Mean nearest-neighbour distance and maximum atomic spin moment across crystals that contain vanadium

I ran 16 crystals that contain vanadium through SIESTA at the PBE level. The table gives their mean nearest-neighbour distance and maximum atomic spin moment.

| crystal | mean nearest-neighbour distance (Å) | max. spin moment of an atom (μB) |
|---|---|---|
| Na3VSb2Cl2 (Fmm2) | 2.616 | 2.2 |
| NaVS2 (R3m) | 2.564 | 2.0 |
| CaVCl5 (C2/c) | 2.425 | 1.9 |
| Sr2VO4 (I4/mmm) | 2.115 | 0.8 |
| Ca2VFeO6 (P4/mmm) | 2.028 | 2.8 |
| TaNbV2O8 (Immm) | 1.998 | 1.7 |
| TaVO4 (I-4m2) | 1.994 | 1.8 |
| Ti3VO6 (R3) | 1.992 | 1.8 |
| NbVO4 (Pbcn) | 1.978 | 1.6 |
| NbV3O8 (Cmmm) | 1.954 | 1.3 |
| VWO4 (Pmn2_1) | 1.935 | 1.5 |
| VO2 (P4_2/mnm) | 1.926 | 1.0 |
| VO2 (rutile) | 1.925 | 1.0 |
| VO2 (I4_1/amd) | 1.922 | 1.1 |
| VFeO4 (Cmmm) | 1.889 | 1.6 |
| VO2 (I4/mmm) | 1.779 | 1.0 |

There is a rough trend. A larger maximum atomic spin moment mostly comes with a larger mean nearest-neighbour distance. Compare VFeO4 with Sr2VO4. VFeO4 has a larger maximum atomic spin moment (1.6 μB against 0.8 μB). Its mean nearest-neighbour distance, though, is smaller: 1.889 Å against 2.115 Å. Na3VSb2Cl2 has the largest mean nearest-neighbour distance, at 2.616 Å. VO2 (I4/mmm) has the smallest, at 1.779 Å.